Calculated maximum atomic spin moment, formation energy and degree of spin polarisation near the Fermi level for crystals of space group P-3m1

Below you will find 7 crystals of space group P-3m1. Their maximum atomic spin moment, formation energy and degree of spin polarisation near the Fermi level were calculated with PBE, and the unnamed code was the program used.

\begin{tabular}{lrrr}
\hline
crystal & max. spin moment of an atom (μB) & formation energy (eV/atom) & degree of spin polarisation (\%) \\
\hline
VMnP2 & 1.7 & -0.6820 & 5.27 \\
MnPtTe2 & 3.7 & -0.1346 & 8.74 \\
HfCdCu2O4 & 0.0 & -1.3433 & 10.67 \\
HfZnCu2O4 & 0.1 & -1.3967 & 16.40 \\
TiMnP2 & 2.3 & -0.8395 & 17.08 \\
Ti2NbO6 & 0.3 & -2.6226 & 93.21 \\
Rb2RuF6 & 1.1 & -2.3362 & 100.00 \\
\hline
\end{tabular}

As a general pattern, the formation energy tends to be lower where the degree of spin polarisation near the Fermi level is higher. Some crystals may not follow it. Not every pair follows it. Compare MnPtTe2 and VMnP2: the degree of spin polarisation near the Fermi level of MnPtTe2 is 8.74 %, that of VMnP2 is 5.27 %, but for the formation energy we find -0.1346 eV/atom for MnPtTe2 and -0.6820 eV/atom for VMnP2, so the formation energy of MnPtTe2 is higher.

If we average separately, the 3 crystals that contain manganese reach a mean formation energy of -0.5520 eV/atom, and the rest reach -1.9247 eV/atom. A quick scan shows that the formation energy ranges from -2.6226 eV/atom for Ti2NbO6 up to -0.1346 eV/atom for MnPtTe2.